# Calculated volume per atom and density for crystals that contain lanthanum

For 13 crystals that contain lanthanum we calculated volume per atom and density with PBEsol, using VASP 6.6.1, and collected the results in the table. Mean atomic masses are listed for reference. They follow from the formula alone.

| crystal | volume per atom (Å³) | mean atomic mass (u) | density (g/cm³) |
|---|---|---|---|
| LaB2N3 (P-3m1) | 8.64 | 34 | 6.5 |
| LiLa2VO6 (Fm-3m) | 10.98 | 43 | 6.5 |
| LaNiC2 (Amm2) | 13.48 | 55 | 6.8 |
| LaGaNi4 (P-6m2) | 14.42 | 74 | 8.5 |
| LaZn5 (P6/mmm) | 17.45 | 78 | 7.4 |
| LaIrSi3 (I4mm) | 17.79 | 83 | 7.8 |
| La2O3 (P321) | 22.33 | 65 | 4.8 |
| LaAgS2 (P4/mmm) | 22.76 | 78 | 5.7 |
| LaHg2 (P6/mmm) | 25.26 | 180 | 11.8 |
| LaTlS2 (Pm) | 25.69 | 102 | 6.6 |
| LaYMg4 (F-43m) | 26.24 | 54 | 3.4 |
| LaTl3 (Cu3Au type) | 27.51 | 188 | 11.3 |
| LaTlTe2 (P2_1/m) | 34.55 | 150 | 7.2 |

There is a tendency for the volume per atom to be larger in crystals whose mean atomic mass is higher. The tendency does not hold for LaIrSi3 and LaYMg4. The mean atomic mass of LaIrSi3 is higher, at 83 u against 54 u, but its volume per atom is smaller: 17.79 Å³ against 26.24 Å³. Of the crystals in the table, 3 contain thallium. Their mean volume per atom is 29.25 Å³, and that of the others is 17.93 Å³.